For 14 crystals of space group Immm that contain nitrogen, the lattice parameter a, maximum zone-centre phonon frequency without LO shift and lattice parameter b were calculated with PET-OMAD-S using UPET, and the results are gathered in the following table.

<table>
<tr><th>crystal</th><th>a (Å)</th><th>max. phonon at Γ, no LO shift (cm⁻¹)</th><th>b (Å)</th></tr>
<tr><td>HfTi2N3</td><td>3.0556</td><td>590</td><td>4.32</td></tr>
<tr><td>Zr2Hf3N5</td><td>3.1931</td><td>561</td><td>4.52</td></tr>
<tr><td>ZrTi2N3</td><td>3.0570</td><td>587</td><td>4.35</td></tr>
<tr><td>Hf2Nb3CN4</td><td>3.1344</td><td>678</td><td>4.40</td></tr>
<tr><td>TaNb2CN2</td><td>3.1213</td><td>704</td><td>4.38</td></tr>
<tr><td>Sc2InN3</td><td>3.2118</td><td>543</td><td>4.54</td></tr>
<tr><td>Zr2Nb3CN4</td><td>3.1517</td><td>646</td><td>4.43</td></tr>
<tr><td>YGa2N3</td><td>3.1110</td><td>565</td><td>4.66</td></tr>
<tr><td>YAl4N5</td><td>2.9494</td><td>785</td><td>4.39</td></tr>
<tr><td>Hf3C2N</td><td>3.2366</td><td>641</td><td>4.57</td></tr>
<tr><td>Nb3V2CN4</td><td>3.0142</td><td>720</td><td>4.26</td></tr>
<tr><td>YGa4N5</td><td>3.0550</td><td>661</td><td>4.52</td></tr>
<tr><td>Y2InN3</td><td>3.4015</td><td>512</td><td>4.84</td></tr>
<tr><td>InBi2N3</td><td>3.4323</td><td>382</td><td>5.00</td></tr>
</table>

The lattice parameter a and the lattice parameter b broadly move together in this set, so that crystals with a larger lattice parameter a mostly show a larger lattice parameter b as well. An exception can be seen in TaNb2CN2 compared with YGa4N5, since TaNb2CN2 has a larger lattice parameter a (3.1213 Å as opposed to 3.0550 Å) but a smaller lattice parameter b (4.38 Å as opposed to 4.52 Å). The largest lattice parameter a in the table is found for InBi2N3, namely 3.4323 Å, and the smallest for YAl4N5, namely 2.9494 Å. Averaging the lattice parameter a separately gives 3.3485 Å for the 3 crystals that contain indium and 3.0981 Å for the rest of the table.